Listed below are the mean nearest-neighbour distance and density of states near the Fermi level of 10 films with (010) faces, as calculated with PBE using VASP.

| crystal | crystal structure | film | mean nearest-neighbour distance (Å) | DOS within 0.2 eV of the Fermi level (states/eV per atom) |
|---|---|---|---|---|
| TaWMo(010) | Cmmm | 13.5 Å | 2.72 | 0.65 |
| PdSn(010) | – | 8 Å, Pd at the surface | 2.68 | 0.45 |
| ZrTiSi2(010) | – | 8 Å, Zr at the surface | 2.65 | 0.64 |
| TiPtGe2(010) | Pmc2_1 | 6.5 Å | 2.53 | 0.71 |
| Al3Ni(010) | Pnma | 11.1 Å | 2.42 | 0.36 |
| TiIrSi2(010) | Pmc2_1 | 14.0 Å | 2.41 | 0.64 |
| FeCo(010) | Cmme | 8.1 Å | 2.41 | 1.10 |
| NiSi(010) | Pnma | 10.2 Å | 2.27 | 0.36 |
| Hf2TiN3(010) | Immm | 4.5 Å | 2.18 | 0.56 |
| Nb2WCN2(010) | Amm2 | 4.4 Å | 2.13 | 0.87 |

For Al3Ni(010) and FeCo(010), nearly identical mean nearest-neighbour distances (2.42 Å vs 2.41 Å) are accompanied by distinctly different densities of states near the Fermi level (0.36 states/eV per atom vs 1.10 states/eV per atom). The density of states near the Fermi level does not follow the mean nearest-neighbour distance in any clear way for these crystals.